Runs in SIESTA with PW91 gave the Young's modulus and elastic constant C12 of the 8 crystals with the rock-salt structure listed in the table.

```
crystal	Young's modulus (GPa)	C12 (GPa)
HfC	440.8	107
SnO	89.1	69
LaO	169.9	62
ZrSi	125.0	37
YS	117.5	24
MgTe	75.0	22
SnSe	72.7	12
PbSe	67.8	11
```

Crystals with a higher Young's modulus mostly had a higher elastic constant C12 as well. Against this tendency, the elastic constant C12 of ZrSi (37 GPa) was lower than that of SnO (69 GPa), even though ZrSi had the higher Young's modulus (125.0 GPa against 89.1 GPa). The elastic constant C12 ranged from 11 GPa for PbSe up to 107 GPa for HfC.